### Table of densities of states near the Fermi level: crystals that contain titanium

For 19 crystals that contain titanium I calculated the densities of states near the Fermi level with LDA, using Elk 10.4.9. The results are in the table. Structure relaxation was done earlier, with PBE. I did not calculate the mean atomic mass. It is fixed by the formula of each crystal.

```
crystal    structure  DOS within 0.2 eV of the Fermi level (states/eV per atom)  mean atomic mass (u)
TiTaGe4         F222                                                       0.35                    87
TiRh       CsCl type                                                       1.53                    75
TiRu       CsCl type                                                       0.28                    74
TiNbGe4         F222                                                       0.36                    72
ZrTiGe2         R-3m                                                       0.28                    71
ZrTiGe2       P4/mmm                                                       0.31                    71
TiTa2NbC4       P2/m                                                       0.33                    69
TiVGe4          F222                                                       0.46                    65
TiGe2           Fddd                                                       0.38                    64
HfTiSi3Ge         C2                                                       0.35                    64
TiTaC2        P4/mmm                                                       0.31                    63
LaTiSi2       Pmn2_1                                                       0.71                    61
TiCo       CsCl type                                                       1.30                    53
TiFe       CsCl type                                                       0.33                    52
Ti4AlInO2      P-6m2                                                       0.66                    46
TiNbC2        P4/mmm                                                       0.33                    41
TiSi       rock salt                                                       0.31                    38
TiSi2           Fddd                                                       0.38                    35
TiB        rock salt                                                       0.62                    29
```

Down one group, with everything else fixed, the density of states near the Fermi level goes down step by step: TiVGe4 0.46 states/eV per atom, TiNbGe4 0.36 states/eV per atom, TiTaGe4 0.35 states/eV per atom. In this set, knowing the mean atomic mass of a crystal tells me little about its density of states near the Fermi level. TiRh and TiRu have nearly the same mean atomic mass (75 u and 74 u) but clearly different densities of states near the Fermi level: 1.53 states/eV per atom and 0.28 states/eV per atom.